**Table: maximum shift of a host atom and defect formation energy, hydrogen interstitials in crystals that contain germanium**

For each of 12 hydrogen interstitials in crystals that contain germanium, the maximum shift of a host atom and defect formation energy were calculated with MACE-MPA-0, using MACE, and are entered in the table.

| crystal | crystal structure | defect | max. shift of a host atom (Å) | defect formation energy (eV) |
|---|---|---|---|---|
| Si5Ge7 | Cm | H interstitial, cell of 25 atoms | 0.50 | 1.0 |
| SiGe7 | R3m | H interstitial, cell of 33 atoms | 0.48 | 1.0 |
| Si5Ge | P2/m | H interstitial, cell of 25 atoms | 0.44 | 1.1 |
| Ge | P6_3/mmc | H interstitial, cell of 33 atoms | 0.38 | 1.2 |
| Ge3SnO8 | Cmmm | H interstitial, cell of 25 atoms | 0.31 | 0.3 |
| ZrHfTiGeO8 | I-4 | H interstitial, cell of 25 atoms | 0.30 | 0.2 |
| Si3Ge2Sn | P3m1 | H interstitial, +1% biaxial strain in the (0001) plane, cell of 25 atoms | 0.24 | 0.7 |
| Si7Ge | R3m | H interstitial, cell of 33 atoms | 0.22 | 1.0 |
| Ti2SiGe | Pmmm | H interstitial, cell of 33 atoms | 0.21 | 0.6 |
| Si2GeSnC2 | P3m1 | H interstitial, cell of 25 atoms | 0.20 | 0.9 |
| YNi2Ge2 | I4/mmm | H interstitial, cell of 26 atoms | 0.16 | 0.2 |
| TiNiGe | Pnma | H interstitial, cell of 25 atoms | 0.12 | 0.0 |

The H interstitial in Si5Ge7 has the largest maximum shift of a host atom, at 0.50 Å. The H interstitial in TiNiGe has the smallest, at 0.12 Å. Where the defect formation energy is higher, the maximum shift of a host atom tends to be larger as well.

Compare the H interstitial in Si2GeSnC2 with the H interstitial in ZrHfTiGeO8: the H interstitial in Si2GeSnC2 has the higher defect formation energy (0.9 eV against 0.2 eV) but the smaller maximum shift of a host atom (0.20 Å against 0.30 Å). Split by whether they contain titanium: 3 crystals do, with a mean maximum shift of a host atom of 0.21 Å, and the rest average 0.33 Å.